Calculations with GLLB-SC in GPAW gave minimum direct gap and effective electron mass for 7 crystals of two elements. The table collects the results. Relaxation of the structures was done separately, with PBEsol. The mean atomic mass is taken from the formula, not from the calculations.

<table>
<tr><th>crystal</th><th>mean atomic mass (u)</th><th>minimum direct gap (eV)</th><th>electron mass (mₑ)</th></tr>
<tr><td>ZnS (P6_3mc)</td><td>49</td><td>3.79</td><td>0.2</td></tr>
<tr><td>ZrS2 (P4_2/nmc)</td><td>52</td><td>1.91</td><td>0.2</td></tr>
<tr><td>SnO2 (P3_221)</td><td>50</td><td>4.12</td><td>0.4</td></tr>
<tr><td>FeS2 (Pa-3)</td><td>40</td><td>1.55</td><td>0.4</td></tr>
<tr><td>SrO (rock salt)</td><td>52</td><td>6.96</td><td>0.6</td></tr>
<tr><td>PbF2 (fluorite)</td><td>82</td><td>7.33</td><td>0.7</td></tr>
<tr><td>IrF3 (R-3c)</td><td>62</td><td>2.40</td><td>3.3</td></tr>
</table>

In the table, 3 crystals contain sulfur. Their mean effective electron mass is 0.3 mₑ, against 1.2 mₑ for the rest. Crystals with a larger effective electron mass mostly have a higher mean atomic mass as well. The rule has exceptions. One exception is FeS2. Its effective electron mass of 0.4 mₑ exceeds the 0.2 mₑ of ZrS2. Its mean atomic mass, 40 u, is nevertheless lower than the 52 u of ZrS2.